Calculated distance to the site's neighbours and change in volume per atom of point defects in crystals that contain lead

All distance to the site's neighbours and change in volume per atom values for the 8 point defects in crystals that contain lead below were calculated in the unnamed plane-wave code at the r2SCAN level.

| crystal | crystal structure | defect | mean distance to neighbours (Å) | change in volume (%) |
|---|---|---|---|---|
| PbTiO3 | P4mm | H-doped, cell of 30 atoms | 1.941 | -4.299 |
| Si3Ge6SnPb2 | P31m | Ga-doped, cell of 36 atoms | 2.429 | -2.539 |
| PbS | rock salt | 6.25% Ir | 2.484 | -2.685 |
| HfTiPb2O6 | I4mm | Sb-doped, cell of 40 atoms | 2.601 | 0.577 |
| Sn2Pb5Se3S4 | Imm2 | 25% P | 2.904 | -1.849 |
| Ta3Pb | Pm-3n | Nb-doped, cell of 32 atoms | 3.108 | 0.026 |
| ZnPb | CsCl type | Cd-doped, cell of 32 atoms | 3.237 | 1.040 |
| La5Pb3 | P6_3/mcm | 8.33% Cd | 3.604 | -0.206 |

There is a general tendency for the distance to the site's neighbours to be larger in crystals whose change in volume per atom is larger. This is not without exceptions. Sb-doped HfTiPb2O6, whose change in volume per atom of 0.577 % is larger than that of La5Pb3 with 8.33% Cd (-0.206 %), has a distance to the site's neighbours of 2.601 Å, which is smaller than the 3.604 Å of La5Pb3 with 8.33% Cd. The distance to the site's neighbours is largest for La5Pb3 with 8.33% Cd, at 3.604 Å, and smallest for H-doped PbTiO3, at 1.941 Å.